The following table gathers calculated values of the density of states near the Fermi level and distance to the site's neighbours for 11 germanium-doped crystals that contain silicon. All of them come from PBE calculations carried out in GPAW.

| crystal | crystal structure | defect | DOS within 0.4 eV of the Fermi level (states/eV per atom) | mean distance to neighbours (Å) |
|---|---|---|---|---|
| CoSi2 | fluorite | Ge-doped, cell of 24 atoms | 0.37 | 2.3631 |
| CuSi2P3 | P3m1 | Ge-doped, cell of 24 atoms | 0.33 | 2.3829 |
| NiSi2 | fluorite | Ge-doped, cell of 24 atoms | 0.29 | 2.4103 |
| LaSi2 | I4_1/amd | Ge-doped, cell of 30 atoms | 0.50 | 2.4970 |
| NbReSi | P-62m | Ge-doped, cell of 27 atoms | 0.51 | 2.5806 |
| NbSiAs | P4/nmm | Ge-doped, cell of 24 atoms | 0.25 | 2.6088 |
| W3MoSi8 | Pmmm | Ge-doped, cell of 24 atoms | 0.15 | 2.6630 |
| ZrTiSi2 | Pmn2_1 | Ge-doped, cell of 32 atoms | 0.38 | 2.6913 |
| AlW2Si3 | P4mm | Ge-doped, cell of 24 atoms | 0.33 | 2.7068 |
| Ti3SiC2 | P6_3/mmc | Ge-doped, cell of 48 atoms | 0.31 | 2.7284 |
| Ta6AlSiC4 | P-6m2 | Ge-doped, cell of 48 atoms | 0.33 | 2.7294 |

In this table, the density of states near the Fermi level and the distance to the site's neighbours show no clear relation to each other. The density of states near the Fermi level spans a range from 0.15 states/eV per atom for Ge-doped W3MoSi8 to 0.51 states/eV per atom for Ge-doped NbReSi.